For this exercise we calculated the product of resistivity and mean free path, density of states near the Fermi level and Drude plasma energy of 12 elemental crystals with AM05, using Elk, and collected the results in the table. We did not relax the structures again, since they had already been relaxed with PBEsol.

| crystal | structure | resistivity × mean free path (×10⁻¹⁶ Ω m²) | DOS within 0.2 eV of the Fermi level (states/eV per atom) | Drude plasma energy (eV) |
|---|---|---|---|---|
| Nb | bcc | 3.85 | 1.485 | 9.413 |
| Na | bcc | 14.01 | 0.463 | 6.018 |
| Ba | bcc | 22.55 | 1.241 | 3.051 |
| Na | fcc | 13.97 | 0.462 | 6.023 |
| Ca | fcc | 11.93 | 1.291 | 4.116 |
| In | I4/mmm | 6.92 | 0.449 | 10.757 |
| Ta | bcc | 4.14 | 1.299 | 9.068 |
| Sr | bcc | 31.07 | 1.158 | 2.538 |
| W | bcc | 7.98 | 0.447 | 7.768 |
| Mo | bcc | 5.90 | 0.609 | 8.806 |
| Au | fcc | 8.36 | 0.284 | 8.928 |
| Cu | fcc | 6.53 | 0.299 | 9.070 |

The Drude plasma energy ranges from 2.538 eV for Sr to 10.757 eV for In. Crystals with a higher Drude plasma energy mostly have a smaller product of resistivity and mean free path, although this is a tendency rather than a strict rule. In and Ta go against this. The Drude plasma energy is higher for In (10.757 eV) than for Ta (9.068 eV), whereas the product of resistivity and mean free path of In, 6.92 ×10⁻¹⁶ Ω m², is larger than that of Ta, 4.14 ×10⁻¹⁶ Ω m².